## Computed band gap, Poisson's ratio and shear modulus for a set of crystals of space group Immm

For 8 crystals of space group Immm, the band gap, Poisson's ratio and shear modulus were calculated with r2SCAN using the unnamed code, and the results are collected in the following table.

\begin{tabular}{lrrr}
\hline
crystal & band gap (eV) & Poisson's ratio & shear modulus (GPa) \\
\hline
Mg2SnSe3 & 0.96 & 0.260 & 34.17 \\
Hf3TiO8 & 3.02 & 0.293 & 108.87 \\
Sc4GaN5 & 0.81 & 0.221 & 146.66 \\
Al2InFe3Co6 & 0.00 & 0.266 & 102.20 \\
YSc4N5 & 0.36 & 0.194 & 154.58 \\
Ni2Mo & 0.00 & 0.324 & 102.33 \\
VNi2 & 0.00 & 0.322 & 94.55 \\
Y2AlN3 & 1.06 & 0.272 & 96.76 \\
\hline
\end{tabular}

No clear relation between the Poisson's ratio and the band gap is apparent in this table.